## Density and volume per atom in crystals of two elements

Here we compare 12 crystals of two elements. We calculate their density and volume per atom with PBE, using the unnamed plane-wave code. The mean atomic mass does not come from the calculations. It follows from the formula.

<table>
<tr><th>crystal</th><th>density (g/cm³)</th><th>volume per atom (Å³)</th><th>mean atomic mass (u)</th></tr>
<tr><td>BiTe5 (P4/mmm)</td><td>4.5</td><td>52.4</td><td>141.2</td></tr>
<tr><td>NaLa (WC type)</td><td>3.8</td><td>35.8</td><td>81.0</td></tr>
<tr><td>Cd2Se3 (P4/mmm)</td><td>4.5</td><td>34.4</td><td>92.3</td></tr>
<tr><td>SnS2 (rutile)</td><td>4.2</td><td>24.4</td><td>60.9</td></tr>
<tr><td>Hg3W (Im-3m)</td><td>13.7</td><td>23.8</td><td>196.4</td></tr>
<tr><td>SbAs3 (I4/mmm)</td><td>6.6</td><td>21.9</td><td>86.6</td></tr>
<tr><td>W3Bi (Cu3Au type)</td><td>17.4</td><td>18.1</td><td>190.1</td></tr>
<tr><td>TlRh2 (CdI2 type)</td><td>13.2</td><td>17.2</td><td>136.7</td></tr>
<tr><td>Ag3Os (Cu3Au type)</td><td>12.7</td><td>16.8</td><td>128.5</td></tr>
<tr><td>Co3Bi (Fm-3m)</td><td>11.2</td><td>14.3</td><td>96.4</td></tr>
<tr><td>Hf3N4 (Pnma)</td><td>11.4</td><td>12.3</td><td>84.5</td></tr>
<tr><td>PtC (rock salt)</td><td>15.4</td><td>11.2</td><td>103.5</td></tr>
</table>

Of all entries, BiTe5 shows the largest volume per atom (52.4 Å³), while PtC shows the smallest volume per atom (11.2 Å³). Where the volume per atom is larger, the density tends to be lower. Compare Hg3W and Co3Bi. The volume per atom of Hg3W is larger, 23.8 Å³ against 14.3 Å³, but its density is higher: 13.7 g/cm³ against 11.2 g/cm³. We see that Hg3W is denser than Co3Bi despite the larger volume per atom. Its atoms weigh 196.4 u on average, while those of Co3Bi weigh 96.4 u. Because density is mass per atom divided by volume per atom, the heavier atoms decide the outcome. Another exception appears when we compare W3Bi with Hf3N4. Although W3Bi shows the larger volume per atom (18.1 Å³ against 12.3 Å³ for Hf3N4), its density is higher, with 17.4 g/cm³ against 11.4 g/cm³. Why is W3Bi denser than Hf3N4 although its atoms take up more room? Density equals mean atomic mass over volume per atom, and the mean atomic mass of W3Bi is 190.1 u, against 84.5 u for Hf3N4. That difference in mass more than makes up for the larger volume.